For this report, the gap between filled and empty levels and maximum atomic spin moment of 6 point defects in crystals that contain silicon were calculated with PBE+D3(BJ) using CP2K, and the results are collected in the following table. All calculations were done on structures that had previously been relaxed with PBEsol.

| crystal | crystal structure | defect | gap between filled and empty levels (eV) | max. spin moment of an atom (μB) |
|---|---|---|---|---|
| Cs2SiAs2 | Ibam | 25% Sn | 0.000 | 0.66 |
| Si5GeN8 | Pm | O-doped, cell of 28 atoms | 0.098 | 0.39 |
| BaSi6N8 | Imm2 | 12.5% C | 0.463 | 0.78 |
| Si3N4 | P31c | S-doped, cell of 28 atoms | 0.607 | 0.57 |
| Mg2SiO4 | P-3m1 | 6.25% N | 0.801 | 0.85 |
| SiGeO4 | Pc | Si vacancy, cell of 23 atoms | 1.311 | 0.97 |

At 1.311 eV, the gap between filled and empty levels of the Si vacancy in SiGeO4 is the largest in the table, whereas Cs2SiAs2 with 25% Sn has the smallest gap between filled and empty levels, with 0.000 eV. There is a tendency in the table for a larger gap between filled and empty levels to go together with a larger maximum atomic spin moment, even if not every crystal fits it. When O-doped Si5GeN8 and Cs2SiAs2 with 25% Sn are compared, the tendency is reversed: O-doped Si5GeN8 has the larger gap between filled and empty levels, 0.098 eV against 0.000 eV, yet its maximum atomic spin moment is smaller, 0.39 μB against 0.66 μB.